Maximum atomic spin moment and maximum gap near the Fermi level of point defects in crystals that contain bromine

The table lists maximum atomic spin moment and maximum gap near the Fermi level for 7 point defects in crystals that contain bromine. All values were calculated with PBE0 in VASP. The crystal structures were relaxed beforehand with PBE.

| crystal | crystal structure | defect | max. spin moment of an atom (μB) | max. gap near the Fermi level (eV) |
|---|---|---|---|---|
| Na3BrO | Pm-3m | 25% S | 0.238 | 2.82 |
| K3BrCl2 | P-6m2 | K vacancy (next to 3 Br and 3 Cl), cell of 23 atoms | 0.240 | 5.65 |
| Rb2PtBr6 | Fm-3m | Br interstitial, cell of 37 atoms | 0.341 | 1.49 |
| Cs2SnI3Br3 | Fmm2 | Se-doped, cell of 36 atoms | 0.434 | 2.00 |
| Na4Br3Cl | Pm-3m | 16.7% Te | 0.462 | 2.50 |
| Cs2BrCl | R-3m | Se-doped, cell of 28 atoms | 0.514 | 2.63 |
| Li3BrCl2 | P3m1 | 12.5% Se | 0.519 | 4.24 |

Between the maximum gap near the Fermi level and the maximum atomic spin moment, this table shows no clear connection.